**Current results on densities for crystals that contain fluorine**

I have now computed densities for 12 crystals that contain fluorine with PBE, running the unnamed code, and the results are collected in the following table. Unlike the other columns, the mean atomic mass needs no calculation beyond the formula.

\begin{tabular}{lrrr}
\hline
crystal & structure & mean atomic mass (u) & density (g/cm³) \\
\hline
Hf6F & P-31m & 155.71 & 12.77 \\
LiF & P6\_222 & 12.97 & 2.31 \\
Hg3F2 & P-3m1 & 127.95 & 10.63 \\
BeCoF4 & P4/mmm & 23.99 & 4.27 \\
ReF4 & Pm-3m & 52.44 & 7.16 \\
SnF & P4/mmm & 68.85 & 5.24 \\
HgF3 & Fm-3m & 64.40 & 8.99 \\
ZrTlF3 & cubic perovskite & 70.52 & 6.70 \\
ScAl3F & P4\_2/mcm & 28.98 & 1.68 \\
MgF3 & R-3m & 20.32 & 3.17 \\
Sn4F & Pm-3m & 98.77 & 6.33 \\
BeCdF4 & I4/mmm & 32.90 & 3.97 \\
\hline
\end{tabular}

I find the highest density for Hf6F, at 12.77 g/cm³, and the lowest density for ScAl3F, at 1.68 g/cm³. On the whole, a higher density is mostly found in the crystals whose mean atomic mass is higher. The trend does not hold for Sn4F and HgF3. Although the mean atomic mass of Sn4F is higher (98.77 u compared with 64.40 u), its density of 6.33 g/cm³ is lower than the 8.99 g/cm³ of HgF3. The volume per atom explains why Sn4F is less dense than HgF3 even with heavier atoms. For Sn4F it is 25.91 Å³, for HgF3 only 11.90 Å³. Density is the mean atomic mass divided by this volume, so the larger volume of Sn4F decides the comparison. I also found SnF and ReF4 to go against the trend. The mean atomic mass of SnF is higher, at 68.85 u compared with 52.44 u for ReF4, but its density is lower, at 5.24 g/cm³ against 7.16 g/cm³. SnF is less dense than ReF4 even though its atoms are heavier. The reason is that they take up more room: the volume per atom is 21.83 Å³ against 12.16 Å³. Since density is the mean atomic mass divided by the volume per atom, this accounts for the difference.